Results for crystals of two elements: mean nearest-neighbour distance and Young's modulus

The table lists the mean nearest-neighbour distance and Young's modulus of 7 crystals of two elements, as calculated with PET-OMat-S in UPET.

```
crystal  structure  mean nearest-neighbour distance (Å)  Young's modulus (GPa)
CoCu8       I4/mmm                                2.536                 141.60
Zr3Mn       P4/mmm                                2.860                  50.83
Fe3Ge        Fm-3m                                2.468                 179.44
TaAs       WC type                                2.633                 251.86
Cu3Pd7          C2                                2.673                 121.75
V2W3          C2/m                                2.639                 224.33
Nb3Al        Pm-3n                                2.683                  83.03
```

The mean nearest-neighbour distance is largest for Zr3Mn, at 2.860 Å, and smallest for Fe3Ge, at 2.468 Å. On the whole, a higher Young's modulus goes together with a smaller mean nearest-neighbour distance in this table. The tendency does not hold for every pair. For TaAs, the Young's modulus is higher than for Fe3Ge (251.86 GPa and 179.44 GPa), but the mean nearest-neighbour distance is larger (2.633 Å and 2.468 Å).